Crystals of three elements: maximum atomic spin moment and minimum direct gap

The maximum atomic spin moment and minimum direct gap shown for these 6 crystals of three elements come from HSE06 calculations run in VASP 6.6.1. All structures come from an earlier relaxation with PBE. The column of mean atomic mass is taken from the formula of each crystal.

```
crystal         max. spin moment of an atom (μB)  mean atomic mass (u)  minimum direct gap (eV)
Mn2BiI (P-6m2)                              4.39                 111.4                      1.3
CsFeTe2 (C2/c)                              3.57                 111.0                      1.7
RbFeTe2 (C2/c)                              3.56                  99.1                      1.5
KFeTe2 (C2/c)                               3.54                  87.5                      1.4
CrRuO3 (R3c)                                2.78                  40.2                      2.1
TiMnO3 (R-3)                                4.53                  30.2                      3.4
```

The largest maximum atomic spin moment is found for TiMnO3 and the smallest for CrRuO3, with 4.53 μB and 2.78 μB. Sorting the table by maximum atomic spin moment leaves the mean atomic mass without a clear pattern. The maximum atomic spin moment increases steadily along KFeTe2 3.54 μB, RbFeTe2 3.56 μB, CsFeTe2 3.57 μB, where only one element changes down its group.